Table of distance to the site's neighbours and change in volume per atom for indium-doped crystals

None of the numbers below were measured. The distance to the site's neighbours and change in volume per atom of these 15 indium-doped crystals were calculated with PBE in the unnamed code.

<table>
<tr><th>crystal</th><th>crystal structure</th><th>defect</th><th>mean distance to neighbours (Å)</th><th>change in volume (%)</th></tr>
<tr><td>Zn2CdTe3</td><td>P3m1</td><td>In-doped, cell of 24 atoms</td><td>2.9401</td><td>3.40</td></tr>
<tr><td>LaNi2SiSn</td><td>I4mm</td><td>In-doped, cell of 25 atoms</td><td>2.7486</td><td>2.80</td></tr>
<tr><td>MgZn4O5</td><td>R3m</td><td>In-doped, cell of 30 atoms</td><td>2.1235</td><td>2.79</td></tr>
<tr><td>MgZn2O3</td><td>P3m1</td><td>In-doped, cell of 36 atoms</td><td>2.1131</td><td>2.54</td></tr>
<tr><td>MgZnSe2</td><td>P3m1</td><td>In-doped, cell of 36 atoms</td><td>2.7728</td><td>2.36</td></tr>
<tr><td>Si2GeC</td><td>Pmm2</td><td>In-doped, cell of 32 atoms</td><td>2.2888</td><td>2.03</td></tr>
<tr><td>W2MoN3</td><td>P3m1</td><td>In-doped, cell of 48 atoms</td><td>2.3366</td><td>1.52</td></tr>
<tr><td>TaSi4C5</td><td>P3m1</td><td>In-doped, cell of 70 atoms</td><td>2.1832</td><td>1.26</td></tr>
<tr><td>Ti3VSi2Ge2</td><td>Pmmm</td><td>In-doped, cell of 32 atoms</td><td>2.8398</td><td>1.20</td></tr>
<tr><td>CdHgTeSe</td><td>P3m1</td><td>In-doped, cell of 36 atoms</td><td>2.7919</td><td>0.79</td></tr>
<tr><td>Cd2SnO4</td><td>Pbam</td><td>In-doped, cell of 28 atoms</td><td>2.2834</td><td>0.75</td></tr>
<tr><td>Cu3HgC</td><td>R-3m</td><td>In-doped, cell of 35 atoms</td><td>2.8474</td><td>0.39</td></tr>
<tr><td>Hf6NiSb2</td><td>P-62m</td><td>In-doped, cell of 27 atoms</td><td>3.0009</td><td>0.22</td></tr>
<tr><td>Si5Sn3</td><td>R3m</td><td>In-doped, cell of 32 atoms</td><td>2.6344</td><td>-0.08</td></tr>
<tr><td>Si2GeSn</td><td>Pm</td><td>In-doped, +1.5% biaxial strain in the (010) plane, cell of 32 atoms</td><td>2.5995</td><td>-0.32</td></tr>
</table>

Of all the crystals here, In-doped Zn2CdTe3 has the largest change in volume per atom (3.40 %) and In-doped Si2GeSn the smallest (-0.32 %). There is no clear trend linking change in volume per atom and distance to the site's neighbours among these crystals. The 4 crystals that contain zinc have a mean change in volume per atom of 2.77 %, compared with 0.96 % for the rest.